Mean nearest-neighbour distance, density and formation energy of crystals that contain titanium

Below are 11 crystals that contain titanium, each with its mean nearest-neighbour distance, density and formation energy as calculated with LDA in SIESTA.

| crystal | mean nearest-neighbour distance (Å) | density (g/cm³) | formation energy (eV/atom) |
|---|---|---|---|
| HfTiNbWO8 (Pm) | 1.974 | 7.8 | −3.155 |
| TiZnCu2Se2S2 (Fmm2) | 2.286 | 4.9 | −0.642 |
| Ti3TaSi3Ge (Pm) | 2.477 | 6.8 | −0.722 |
| Ti2C (Fd-3m) | 2.078 | 4.7 | −0.751 |
| Ti2Al5Ni (P2) | 2.636 | 4.1 | −0.255 |
| TiMoS4 (P2/m) | 2.388 | 4.3 | −1.195 |
| Ti3TaSe8 (P-3m1) | 2.537 | 6.6 | −1.115 |
| Ti2WMoSi4 (Pm) | 2.490 | 7.2 | −0.534 |
| TiTa2Si6 (C222) | 2.540 | 7.7 | −0.630 |
| Ti4TaC2N3 (R3m) | 2.114 | 7.6 | −1.782 |
| Ti3Al4Ni2 (C222) | 2.505 | 4.8 | −0.212 |

The formation energy ranges from −3.155 eV/atom for HfTiNbWO8 up to −0.212 eV/atom for Ti3Al4Ni2. Crystals with a larger mean nearest-neighbour distance mostly have a higher formation energy too.

TiZnCu2Se2S2 and Ti3TaSe8 are one counterexample. The mean nearest-neighbour distance of Ti3TaSe8 (2.537 Å) is larger than that of TiZnCu2Se2S2 (2.286 Å), but the formation energy of Ti3TaSe8 (−1.115 eV/atom) is lower than that of TiZnCu2Se2S2 (−0.642 eV/atom). TiMoS4 and Ti2C also break the tendency. TiMoS4 has the larger mean nearest-neighbour distance of the two, 2.388 Å against 2.078 Å, while its formation energy of −1.195 eV/atom is lower than the −0.751 eV/atom of Ti2C.

A calculation of this kind does not settle whether each crystal can be made. Several may exist only on paper.